### Project table of point defects in crystals that contain nitrogen with maximum atomic spin moment and density of states near the Fermi level

Below are calculated maximum atomic spin moment and density of states near the Fermi level for 7 point defects in crystals that contain nitrogen. The method throughout is LDA, and the code is SIESTA. We did not relax the structures again here. They come from an earlier relaxation with PBEsol.

<table>
<tr><th>crystal</th><th>crystal structure</th><th>defect</th><th>max. spin moment of an atom (μB)</th><th>DOS within 0.4 eV of the Fermi level (states/eV per atom)</th></tr>
<tr><td>NbCrWN3</td><td>P3m1</td><td>25% Sb</td><td>1.80</td><td>0.507</td></tr>
<tr><td>TaCr3CN3</td><td>P3m1</td><td>P-doped, cell of 32 atoms</td><td>0.00</td><td>0.498</td></tr>
<tr><td>TiWCN</td><td>P3m1</td><td>11.1% Zr</td><td>0.00</td><td>0.476</td></tr>
<tr><td>Ti2Nb2CN3</td><td>Pmmm</td><td>V-doped, cell of 32 atoms</td><td>0.77</td><td>0.444</td></tr>
<tr><td>VWN2</td><td>P-6m2</td><td>16.7% Co</td><td>0.85</td><td>0.440</td></tr>
<tr><td>HfTiVN3</td><td>P3m1</td><td>Hf vacancy, cell of 23 atoms</td><td>0.00</td><td>0.389</td></tr>
<tr><td>ZrHfTiN3</td><td>P3m1</td><td>Cr-doped, cell of 24 atoms</td><td>1.52</td><td>0.365</td></tr>
</table>

Plotting the density of states near the Fermi level against the maximum atomic spin moment for this set gives no clear pattern. Split the table in two: the 3 crystals that contain carbon average 0.26 μB in maximum atomic spin moment, and the rest average 1.04 μB.